**Crystals of space group R32 and their calculated minimum direct gaps**

Table 1 gives calculated values of minimum direct gaps for 10 crystals of space group R32. The calculations used LDA and were run in FLEUR. All calculations start from structures that had been relaxed with PBE. The mean atomic mass requires no calculation beyond the formula of each crystal.

```json
[
  {"crystal": "ZnSnO3", "mean atomic mass (u)": 46.42, "minimum direct gap (eV)": 1.0},
  {"crystal": "PbTiO3", "mean atomic mass (u)": 60.61, "minimum direct gap (eV)": 0.5},
  {"crystal": "GaInO3", "mean atomic mass (u)": 46.51, "minimum direct gap (eV)": 1.5},
  {"crystal": "ScGaO3", "mean atomic mass (u)": 32.54, "minimum direct gap (eV)": 3.6},
  {"crystal": "SnPbO3", "mean atomic mass (u)": 74.78, "minimum direct gap (eV)": 1.3},
  {"crystal": "AlGaO3", "mean atomic mass (u)": 28.94, "minimum direct gap (eV)": 3.8},
  {"crystal": "BaHfAl2O6", "mean atomic mass (u)": 46.58, "minimum direct gap (eV)": 3.1},
  {"crystal": "ScAlO3", "mean atomic mass (u)": 23.99, "minimum direct gap (eV)": 4.3},
  {"crystal": "SiPbO3", "mean atomic mass (u)": 56.66, "minimum direct gap (eV)": 0.8},
  {"crystal": "ScInO3", "mean atomic mass (u)": 41.55, "minimum direct gap (eV)": 2.9}
]
```

Where the mean atomic mass is higher, the minimum direct gap is usually smaller. SnPbO3 runs against this tendency when compared with SiPbO3. Its mean atomic mass is higher, with 74.78 u as opposed to 56.66 u. Its minimum direct gap, however, is larger, with 1.3 eV as opposed to 0.8 eV. Another exception involves BaHfAl2O6 and ZnSnO3. Here BaHfAl2O6 has a higher mean atomic mass, 46.58 u versus 46.42 u. Its minimum direct gap of 3.1 eV is still larger than the 1.0 eV of ZnSnO3. A similar mean atomic mass does not imply a similar minimum direct gap. GaInO3 and BaHfAl2O6 have mean atomic masses of 46.51 u and 46.58 u but minimum direct gaps of 1.5 eV and 3.1 eV. A single element is replaced by the next one down its group in the series ScAlO3 4.3 eV, ScGaO3 3.6 eV, ScInO3 2.9 eV. Each replacement lowers the minimum direct gap. Of the crystals listed, ScAlO3 has the largest minimum direct gap, at 4.3 eV. The smallest minimum direct gap belongs to PbTiO3, at 0.5 eV.